In VASP, we ran r2SCAN calculations on 8 crystals that contain lead. The table holds the resulting density and bulk modulus.

| crystal | structure | density (g/cm³) | bulk modulus (GPa) |
|---|---|---|---|
| MgSnPbTe3 | P3m1 | 6.486 | 45.19 |
| Si2PbC3 | P6_3mc | 6.496 | 169.15 |
| CuPbPF | P4/mmm | 7.063 | 67.10 |
| Pb4Te3Se | Pm-3m | 7.962 | 45.60 |
| Pb4Te3Se | Pmmm | 7.979 | 43.95 |
| HgPb3Te4 | Pm-3m | 8.293 | 42.39 |
| SrYPb6 | Fm-3m | 9.851 | 46.81 |
| AuPb | NiAs type | 13.134 | 68.48 |

No clear connection between the bulk modulus and the density can be seen in this table.